### Table of calculated density and volume per atom: crystals that contain vanadium

We calculate the density and volume per atom of 10 crystals that contain vanadium with PBEsol, using VASP, and collect the values in the table below. The mean atomic mass in the table follows from the formula and is not a calculated result.

| crystal | structure | mean atomic mass (u) | density (g/cm³) | volume per atom (Å³) |
|---|---|---|---|---|
| MgNbVO6 | Cm | 29.35 | 4.2 | 11.59 |
| VInO4 | P-42_1m | 38.29 | 5.6 | 11.29 |
| V2NiS4 | C2/m | 41.26 | 4.9 | 14.05 |
| NbVCN | Pm | 42.47 | 7.2 | 9.85 |
| VMoS5 | I4mm | 43.88 | 2.5 | 29.53 |
| LaVO3 | cubic perovskite | 47.57 | 7.0 | 11.33 |
| V2Ni6Si3Ge | P3m1 | 50.91 | 7.4 | 11.49 |
| Cs2VAgO4 | Cmc2_1 | 61.08 | 5.0 | 20.12 |
| Ta2Nb2VMoN6 | P-6 | 64.89 | 10.0 | 10.77 |
| TaNb2VSe10 | Pm | 86.24 | 5.3 | 26.87 |

The volume per atom ranges from 9.85 Å³ for NbVCN to 29.53 Å³ for VMoS5. Crystals with a higher density mostly have a smaller volume per atom. The tendency does not hold between TaNb2VSe10 and MgNbVO6: the density is 5.3 g/cm³ for TaNb2VSe10 and 4.2 g/cm³ for MgNbVO6, but the volume per atom is 26.87 Å³ for TaNb2VSe10 and 11.59 Å³ for MgNbVO6, so TaNb2VSe10 has the larger volume per atom. The higher density of TaNb2VSe10 comes from the mass of its atoms. They average 86.24 u, compared with 29.35 u in MgNbVO6, which outweighs the larger volume per atom of TaNb2VSe10. Another exception involves V2Ni6Si3Ge and VInO4. The density of V2Ni6Si3Ge is higher than that of VInO4, at 7.4 g/cm³ versus 5.6 g/cm³, but its volume per atom of 11.49 Å³ is larger than the 11.29 Å³ of VInO4. Density equals the mean atomic mass over the volume per atom. For V2Ni6Si3Ge the mean atomic mass is 50.91 u, for VInO4 it is 38.29 u, and this gap is large enough that V2Ni6Si3Ge ends up denser despite its larger volume per atom.

Whether each of these crystals can actually be made lies outside what such calculations show, and some exist only on paper.